## Survey of outward shift of the neighbours and maximum shift of a host atom across magnesium vacancies

Calculations with SevenNet-l3i5+D3(BJ) in SevenNet 0.13.0 provided the outward shift of the neighbours and maximum shift of a host atom of 12 magnesium vacancies, which are presented in the following table.

```json
[
  {"crystal": "Mg3Zn2CdSe6", "crystal structure": "P3m1", "defect": "Mg vacancy (site 2 of 3), cell of 35 atoms", "mean outward shift of neighbours (Å)": -0.267, "max. shift of a host atom (Å)": 0.29},
  {"crystal": "MgZn2O3", "crystal structure": "P3m1", "defect": "Mg vacancy (site 1 of 2), cell of 35 atoms", "mean outward shift of neighbours (Å)": 0.238, "max. shift of a host atom (Å)": 0.27},
  {"crystal": "MgCdS2", "crystal structure": "P3m1", "defect": "Mg vacancy, cell of 35 atoms", "mean outward shift of neighbours (Å)": -0.104, "max. shift of a host atom (Å)": 0.24},
  {"crystal": "Mg4Ta2Se9", "crystal structure": "P-3c1", "defect": "Mg vacancy (site 1 of 2), cell of 29 atoms", "mean outward shift of neighbours (Å)": -0.108, "max. shift of a host atom (Å)": 0.19},
  {"crystal": "Mg4ZnO5", "crystal structure": "R-3m", "defect": "Mg vacancy (site 2 of 2), cell of 39 atoms", "mean outward shift of neighbours (Å)": 0.108, "max. shift of a host atom (Å)": 0.14},
  {"crystal": "MgZnO2", "crystal structure": "Cmmm", "defect": "Mg vacancy, cell of 31 atoms", "mean outward shift of neighbours (Å)": 0.253, "max. shift of a host atom (Å)": 0.41},
  {"crystal": "Mg3Zn4SeS6", "crystal structure": "Cm", "defect": "Mg vacancy (site 2 of 3), cell of 27 atoms", "mean outward shift of neighbours (Å)": -0.178, "max. shift of a host atom (Å)": 0.20},
  {"crystal": "Mg2TiSiO6", "crystal structure": "Cm", "defect": "Mg vacancy (6-fold site), cell of 29 atoms", "mean outward shift of neighbours (Å)": 0.042, "max. shift of a host atom (Å)": 0.18},
  {"crystal": "Mg3ZnS3O", "crystal structure": "Amm2", "defect": "Mg vacancy (next to 2 O), cell of 31 atoms", "mean outward shift of neighbours (Å)": 0.493, "max. shift of a host atom (Å)": 0.51},
  {"crystal": "MgGaInO4", "crystal structure": "R3m", "defect": "Mg vacancy, cell of 27 atoms", "mean outward shift of neighbours (Å)": 0.116, "max. shift of a host atom (Å)": 0.14},
  {"crystal": "Mg3ZnO4", "crystal structure": "Pm-3m", "defect": "Mg vacancy, cell of 31 atoms", "mean outward shift of neighbours (Å)": 0.095, "max. shift of a host atom (Å)": 0.10},
  {"crystal": "Mg3P2", "crystal structure": "P-3m1", "defect": "Mg vacancy (4-fold site), cell of 29 atoms", "mean outward shift of neighbours (Å)": 0.072, "max. shift of a host atom (Å)": 0.32}
]
```

With an outward shift of the neighbours of 0.493 Å, the Mg vacancy in Mg3ZnS3O stands at the top of the set. The Mg vacancy in Mg3Zn2CdSe6 stands at the bottom, with -0.267 Å. Within this set, the maximum shift of a host atom offers no reliable guide to the outward shift of the neighbours. Averaged over the 3 crystals that contain selenium, the outward shift of the neighbours is -0.184 Å. The remaining crystals average 0.146 Å.